# The density of states near the Fermi level and mean nearest-neighbour distance of crystals that contain platinum

Here we have 10 crystals that contain platinum. For each one the table gives the density of states near the Fermi level and mean nearest-neighbour distance. These are calculated values, from r2SCAN+D3(BJ)-ATM runs in the unnamed plane-wave code.

| crystal | DOS within 0.2 eV of the Fermi level (states/eV per atom) | mean nearest-neighbour distance (Å) |
|---|---|---|
| MgPt2W (P4/mmm) | 0.5 | 2.77 |
| PdPt (P4/mmm) | 1.7 | 2.76 |
| MgTaPt2 (P4/mmm) | 0.4 | 2.78 |
| PtTeSe (P3m1) | 0.3 | 2.61 |
| PtRu2 (Immm) | 0.8 | 2.64 |
| Al3Pt2 (P-3m1) | 0.2 | 2.50 |
| PtRh2 (Immm) | 1.5 | 2.70 |
| MgNbPt2 (P4/mmm) | 0.4 | 2.77 |
| MgTiPt2 (P4/mmm) | 0.4 | 2.74 |
| Au2Pt (Immm) | 0.4 | 2.84 |

In this table, knowing the mean nearest-neighbour distance of a crystal tells you little about its density of states near the Fermi level. The two are not clearly linked.